## Aluminium-doped crystals: distance to the site's neighbours, density of states near the Fermi level and maximum atomic spin moment

For 13 aluminium-doped crystals, distance to the site's neighbours, density of states near the Fermi level and maximum atomic spin moment were computed at the PBEsol level with VASP, as listed below.

```
crystal	crystal structure	defect	mean distance to neighbours (Å)	DOS within 0.4 eV of the Fermi level (states/eV per atom)	max. spin moment of an atom (μB)
Nb2Cr2CN	P4mm	Al-doped, cell of 24 atoms	2.07	0.5	0.0
Co3Sn2S2	R-3m	Al-doped, cell of 28 atoms	2.61	0.5	0.2
ZrGaCo2	Heusler	Al-doped, cell of 32 atoms	2.58	0.6	0.6
Ni	fcc	Al-doped, cell of 27 atoms	2.46	1.4	0.6
TiCo2Sn	Heusler	Al-doped, cell of 32 atoms	2.51	0.6	1.0
CrO2	P4_2/mnm	Al-doped, cell of 24 atoms	1.89	0.4	2.0
FeSe3C	R-3c	Al-doped, cell of 30 atoms	2.42	0.6	2.2
Fe2CoNi	Pmm2	Al-doped, cell of 24 atoms	2.51	1.1	2.4
FeCo3Ni3Pt	P-4m2	Al-doped, cell of 32 atoms	2.57	1.1	2.6
FeNi6Pt	P4/mmm	Al-doped, cell of 32 atoms	2.51	1.1	2.8
Cr2CuSe4	spinel	Al-doped, cell of 28 atoms	2.40	0.3	2.9
SrMn2As2	P-3m1	Al-doped, cell of 30 atoms	2.46	0.8	2.9
MnCo2Si	Heusler	Al-doped, cell of 32 atoms	2.45	0.4	2.9
```

Averaged over the 4 crystals that contain iron, the maximum atomic spin moment is 2.5 μB. The remaining entries average 1.5 μB. In this set, distance to the site's neighbours shows no clear dependence on maximum atomic spin moment.